## Results for point defects in crystals that contain palladium: distance to the site's neighbours, change in volume per atom and substitution energy

For 16 point defects in crystals that contain palladium, the table gives the distance to the site's neighbours, change in volume per atom and substitution energy as calculated with MACE-MPA-0 in MACE 0.3.16.

| crystal | crystal structure | defect | mean distance to neighbours (Å) | change in volume (%) | substitution energy (eV) |
|---|---|---|---|---|---|
| Ni4Pd3SiGe4 | I4mm | In-doped, cell of 24 atoms | 2.74 | 3.2 | 1.25 |
| LiCuPd2 | Heusler | In-doped, cell of 32 atoms | 2.71 | 0.9 | -0.48 |
| PdPt3Si4 | Pm | Au-doped, cell of 32 atoms | 2.72 | 0.8 | 1.58 |
| Rb4Ni3Pd3S8 | C2 | Al-doped, cell of 36 atoms | 2.33 | 0.6 | -0.79 |
| HfPdSi | Pnma | Ge-doped, cell of 24 atoms | 2.70 | 0.6 | 0.39 |
| Pd6Si2Ge | P-62m | Al-doped, cell of 27 atoms | 2.66 | 0.5 | -0.42 |
| Pd5SnP | P4/mmm | In-doped, cell of 28 atoms | 2.88 | -0.1 | -0.10 |
| Li2AlPd | F-43m | Ge-doped, cell of 32 atoms | 2.61 | -0.2 | -0.19 |
| Cu5Au2Pd | P4/mmm | Mg-doped, cell of 32 atoms | 2.71 | -0.2 | -0.71 |
| PdSe2 | Pa-3 | Cu-doped, cell of 24 atoms | 2.62 | -0.4 | 0.47 |
| Pd2Pt | P-3m1 | Ga-doped, cell of 27 atoms | 2.77 | -0.4 | -1.70 |
| Mn2Ni3Pd3 | P-4m2 | Cu-doped, cell of 32 atoms | 2.70 | -0.6 | 0.50 |
| HgPd | P4/mmm | Ga-doped, cell of 32 atoms | 2.87 | -0.7 | -0.75 |
| PdIrGe | P4/nmm | Co-doped, cell of 24 atoms | 2.44 | -0.9 | 1.07 |
| InPd | CsCl type | Fe-doped, cell of 32 atoms | 2.80 | -1.0 | 1.22 |
| FePdSi4 | R-3m | Ni-doped, cell of 24 atoms | 2.37 | -2.2 | -0.48 |

Of the crystals listed, In-doped Pd5SnP has the largest distance to the site's neighbours, at 2.88 Å, and Al-doped Rb4Ni3Pd3S8 the smallest distance to the site's neighbours, at 2.33 Å. No evident pattern links the distance to the site's neighbours to the substitution energy among these crystals. Although the distance to the site's neighbours of Au-doped PdPt3Si4 (2.72 Å) is close to that of Mg-doped Cu5Au2Pd (2.71 Å), their substitution energy differs clearly: 1.58 eV against -0.71 eV. Defect energies are given for neutral defects, with atoms exchanged with the pure elements.